## Maximum zone-centre phonon frequency without LO shift and net spin moment per atom in a set of crystals of three elements

For 9 crystals of three elements the calculated maximum zone-centre phonon frequency without LO shift and net spin moment per atom are given below. The calculations used PBEsol and were run in VASP. The mean atomic mass is fixed by the formula and is not an output of the calculations.

| crystal | structure | max. phonon at Γ, no LO shift (cm⁻¹) | net moment per atom (μB) | mean atomic mass (u) |
|---|---|---|---|---|
| Co3PbN | Pm-3m | 478.1 | 0.59 | 79.6 |
| NaCoF4 | Cmmm | 571.1 | 0.67 | 26.3 |
| MgCoO2 | P3m1 | 561.3 | 0.74 | 28.8 |
| MnBe2Co | Heusler | 555.5 | 0.75 | 33.0 |
| Mn2Al3Co | P4/mmm | 377.3 | 0.75 | 41.6 |
| FeNiF4 | Cmmm | 436.0 | 1.00 | 31.8 |
| Fe2PtSi | F-43m | 275.5 | 1.24 | 83.7 |
| DyNiSb | half-Heusler | 175.1 | 1.65 | 114.3 |
| Gd3InN | Pm-3m | 368.9 | 4.28 | 120.1 |

The maximum zone-centre phonon frequency without LO shift is highest for NaCoF4, with 571.1 cm⁻¹, and lowest for DyNiSb, with 175.1 cm⁻¹. There is a tendency for the mean atomic mass to go down as the maximum zone-centre phonon frequency without LO shift goes up, with some exceptions.

Compare Co3PbN and Mn2Al3Co: maximum zone-centre phonon frequency without LO shift 478.1 cm⁻¹ and 377.3 cm⁻¹, mean atomic mass 79.6 u and 41.6 u. Here the crystal with the higher maximum zone-centre phonon frequency without LO shift has the higher mean atomic mass, against the trend. The 5 crystals that contain cobalt have a mean maximum zone-centre phonon frequency without LO shift of 508.7 cm⁻¹, the others one of 313.9 cm⁻¹.